Calculated Fermi velocity and density of states near the Fermi level for crystals that contain rhodium

Below are the Fermi velocity and density of states near the Fermi level of 12 crystals that contain rhodium, each calculated with PBE using SIESTA. Before these calculations, all structures were relaxed with PBEsol.

```
crystal    structure  mean Fermi velocity (×10⁵ m/s)  DOS within 0.2 eV of the Fermi level (states/eV per atom)
CoNi2Rh      Heusler                           1.788                                                      1.673
CuRh         WC type                           2.842                                                      1.382
Rh2IrSn       I4/mmm                           2.175                                                      1.185
Ti2GaRh         Pmmm                           2.879                                                      1.002
AlCoNiRh       I-4m2                           2.603                                                      0.996
CdPtRhBi       F-43m                           3.478                                                      0.899
LiPtRhBi       F-43m                           2.853                                                      0.897
HfRh3     Cu3Au type                           4.395                                                      0.862
Hf2GaRh         Pmmm                           3.923                                                      0.831
Mn2CoRh      Heusler                           3.374                                                      0.700
Mn2GaRh       P4/mmm                           3.494                                                      0.602
Nb2GaRh         Pmmm                           4.876                                                      0.600
```

- CoNi2Rh has the highest density of states near the Fermi level here (1.673 states/eV per atom), while Nb2GaRh has the lowest (0.600 states/eV per atom).
- On the whole, a higher density of states near the Fermi level mostly comes with a lower Fermi velocity here.
- Compare HfRh3 with Mn2CoRh: HfRh3 has the higher density of states near the Fermi level (0.862 states/eV per atom versus 0.700 states/eV per atom), but a Fermi velocity (4.395 ×10⁵ m/s) that is higher than that of Mn2CoRh (3.374 ×10⁵ m/s).
- Averaged over the 4 crystals that contain gallium, the density of states near the Fermi level is 0.759 states/eV per atom, against 1.074 states/eV per atom for the rest.
- The density of states near the Fermi level hardly differs between Mn2GaRh (0.602 states/eV per atom) and Nb2GaRh (0.600 states/eV per atom), while the Fermi velocity does, at 3.494 ×10⁵ m/s against 4.876 ×10⁵ m/s.

These calculations do not show whether every one of these crystals can be made, and some exist only on paper.